For 7 point defects in crystals that contain oxygen, the gap between filled and empty levels and maximum atomic spin moment were calculated with vdW-DF-cx, using VASP 6.6.1. The results are given in the following table. These calculations were performed on structures relaxed in advance with r2SCAN.

```
crystal,crystal structure,defect,gap between filled and empty levels (eV),max. spin moment of an atom (μB)
CrBO3,R-3c,"P-doped, cell of 40 atoms",0.97,2.85
Mg4NiO5,C2/m,"Fe-doped, cell of 50 atoms",0.02,3.58
BPO4,I-4,"Cd-doped, cell of 30 atoms",0.00,0.08
HfPbO3,R3c,"Ag-doped, cell of 30 atoms",0.05,0.17
SiO2,P3_221,"Cd-doped, cell of 54 atoms",0.16,0.36
BaO,NiAs type,"Rb-doped, cell of 36 atoms",0.00,0.05
SrSnB2O6,R-3,"In-doped, cell of 40 atoms",0.00,0.07
```

On the whole, the gap between filled and empty levels increased with the maximum atomic spin moment, so that crystals with a larger maximum atomic spin moment mostly had a larger gap between filled and empty levels. An exception to this tendency was Fe-doped Mg4NiO5: its maximum atomic spin moment was larger than that of Cd-doped SiO2 (3.58 μB against 0.36 μB), yet its gap between filled and empty levels was smaller (0.02 eV against 0.16 eV).